Aluminium-doped crystals: maximum gap near the Fermi level and distance to the site's neighbours

The table below lists the maximum gap near the Fermi level and distance to the site's neighbours of 11 aluminium-doped crystals, all calculated with PBEsol in Quantum ESPRESSO 7.5.

| crystal | crystal structure | defect | max. gap near the Fermi level (eV) | mean distance to neighbours (Å) |
|---|---|---|---|---|
| MgZn2O3 | P3m1 | Al-doped, cell of 36 atoms | 1.051 | 1.81 |
| SiC | zinc blende | Al-doped, cell of 32 atoms | 1.241 | 1.98 |
| ZnCdSe2 | P-4m2 | Al-doped, cell of 32 atoms | 0.686 | 2.44 |
| Cd2HgS3 | I-4m2 | Al-doped, cell of 30 atoms | 0.529 | 2.29 |
| CdS | wurtzite | Al-doped, cell of 36 atoms | 1.070 | 2.30 |
| ZrNiSn | I-4m2 | Al-doped, −1% biaxial strain in the (001) plane, cell of 24 atoms | 0.525 | 2.58 |
| Ge3Sb2O9 | – | Al-doped, sheet, cell of 28 atoms | 3.736 | 1.76 |
| SiGeO4 | Cmmm | Al-doped, +1% biaxial strain in the (001) plane, cell of 24 atoms | 3.015 | 1.89 |
| ScGaInN3 | P3m1 | Al-doped, cell of 24 atoms | 1.625 | 2.13 |
| Si | diamond | Al-doped, cell of 32 atoms | 0.390 | 2.42 |
| ZrHfSi2O8 | I-4m2 | Al-doped, cell of 36 atoms | 4.673 | 1.73 |

The largest distance to the site's neighbours belongs to Al-doped ZrNiSn (2.58 Å). The smallest distance to the site's neighbours belongs to Al-doped ZrHfSi2O8 (1.73 Å). The maximum gap near the Fermi level and the distance to the site's neighbours mostly move in opposite directions here.

The tendency does not hold everywhere. Compare Al-doped ScGaInN3 and Al-doped MgZn2O3: the maximum gap near the Fermi level is 1.625 eV for Al-doped ScGaInN3 and 1.051 eV for Al-doped MgZn2O3, while the distance to the site's neighbours is 2.13 Å for Al-doped ScGaInN3 and 1.81 Å for Al-doped MgZn2O3, so the distance to the site's neighbours of Al-doped ScGaInN3 is larger. The mean distance to the site's neighbours is 1.80 Å for the 4 crystals that contain oxygen and 2.31 Å for those that do not. Al-doped MgZn2O3 (1.051 eV) and Al-doped CdS (1.070 eV) match closely in maximum gap near the Fermi level. In distance to the site's neighbours they are clearly apart, with 1.81 Å and 2.30 Å.